**Computed values of mean nearest-neighbour distance and density, crystals of space group P4/mmm that contain platinum**

This table holds the calculated mean nearest-neighbour distance and density of 16 crystals of space group P4/mmm that contain platinum. The calculations were done in VASP at the PBEsol level. No calculation is involved in the mean atomic mass. It is fixed by the formula.

```
crystal,mean nearest-neighbour distance (Å),density (g/cm³),mean atomic mass (u)
Cs4NiPtH4,2.191,5.38,78.9
Al4PtRh,2.543,6.62,67.7
Al6Cu3PtRu2,2.571,7.82,62.5
Mg2ZnPt,2.737,7.91,77.3
Li2ZnPt,2.496,8.53,68.6
Mn9Ni2Pt,2.470,10.02,67.2
Co9Ni2Pt,2.447,10.79,70.2
TiCu9Pt2,2.590,11.23,84.2
Co7Pd6Pt,2.612,11.62,89.0
ZnAlPd5Pt,2.718,11.91,102.4
FeCoPt2,2.626,16.09,126.2
NiAg2Au4Pt,2.739,16.45,157.2
Ag2AuPt3,2.772,17.49,166.3
TlPt5Si,2.543,17.91,172.6
ZnAlPt6,2.729,18.04,157.9
PtRhIr2,2.637,19.56,170.6
```

- PtRhIr2 has the highest density of all entries (19.56 g/cm³), while Cs4NiPtH4 has the lowest (5.38 g/cm³).
- In most cases, the crystal with the higher density also has the higher mean atomic mass.
- An exception: Mn9Ni2Pt has a density of 10.02 g/cm³ and Cs4NiPtH4 one of 5.38 g/cm³, so the density of Mn9Ni2Pt is higher. Even so, the mean atomic mass of Mn9Ni2Pt (67.2 u) is lower than that of Cs4NiPtH4 (78.9 u).
- The density of Cs4NiPtH4 is lower than that of Mn9Ni2Pt, despite its heavier atoms. Its atoms take up more room (24.4 Å³ against 11.1 Å³ per atom), and since density is mean atomic mass divided by volume per atom, this is what decides it.